We calculated the formation energy, density and volume per atom of 14 crystals of space group R3m at the vdW-DF-cx level with SIESTA 5.4.2. The values are listed in the table below. Unlike the other columns, the mean atomic mass is obtained from the formula alone and not from the calculations.

| crystal | mean atomic mass (u) | formation energy (eV/atom) | density (g/cm³) | volume per atom (Å³) |
|---|---|---|---|---|
| In4BSb4As | 103.21 | 0.153 | 5.556 | 30.847 |
| Si3SnPbC3 | 55.77 | 0.011 | 6.055 | 15.296 |
| GeSb2Te2Se2 | 104.18 | −0.188 | 5.970 | 28.979 |
| AlCuNCl | 35.00 | −0.191 | 3.718 | 15.630 |
| In3SbTe6 | 123.18 | −0.240 | 6.495 | 31.491 |
| AlAuSe2 | 95.47 | −0.242 | 6.161 | 25.731 |
| ZnGeN2 | 41.51 | −0.337 | 5.835 | 11.813 |
| SrTiNi2Bi2 | 111.81 | −0.358 | 8.352 | 22.229 |
| PdBrCl | 73.92 | −0.481 | 5.663 | 21.676 |
| InSe | 96.90 | −0.501 | 5.404 | 29.776 |
| SrTiNi2Sb2 | 82.73 | −0.595 | 6.550 | 20.975 |
| SrTiNi2As2 | 67.12 | −0.703 | 6.076 | 18.342 |
| Mg2PI | 51.62 | −0.748 | 2.808 | 30.524 |
| SrTiNi2P2 | 52.47 | −0.791 | 5.124 | 17.004 |

Crystals with a higher mean atomic mass generally also have a larger volume per atom, although the trend is not without exceptions. The trend does not hold for SrTiNi2Sb2 and Mg2PI. The mean atomic mass is higher for SrTiNi2Sb2 (82.73 u) than for Mg2PI (51.62 u), but the volume per atom of SrTiNi2Sb2, 20.975 Å³, is smaller than the 30.524 Å³ of Mg2PI.